## Calculated lattice parameter a, elastic constant C11 and shear modulus of crystals of space group Pm-3

Below are 8 crystals of space group Pm-3 with their lattice parameter a, elastic constant C11 and shear modulus. All values were calculated with MACE-MPA-0 in MACE.

```
crystal	a (Å)	C11 (GPa)	shear modulus (GPa)
Cr6AlGa	4.613	370.84	114
RhIrW6	4.963	540.61	105
AlGaMo6	4.972	459.04	105
BaMgPt6O8	5.876	263.65	62
SrMgPt6O8	5.841	257.25	56
Nb6ZnSn	5.261	194.63	56
MgZnPt6O8	5.789	262.54	43
CaMgPt6O8	5.811	258.72	35
```

There is a general tendency for the shear modulus to be lower where the lattice parameter a is larger. BaMgPt6O8 has a larger lattice parameter a than MgZnPt6O8 (5.876 Å against 5.789 Å), but its shear modulus, 62 GPa, is higher than that of MgZnPt6O8, 43 GPa. Replacing one element by the next one down its group raises the lattice parameter a at each step: CaMgPt6O8 5.811 Å, SrMgPt6O8 5.841 Å, BaMgPt6O8 5.876 Å.

Whether all of these crystals can be made is not something calculations like these can settle. Some of them exist only on paper.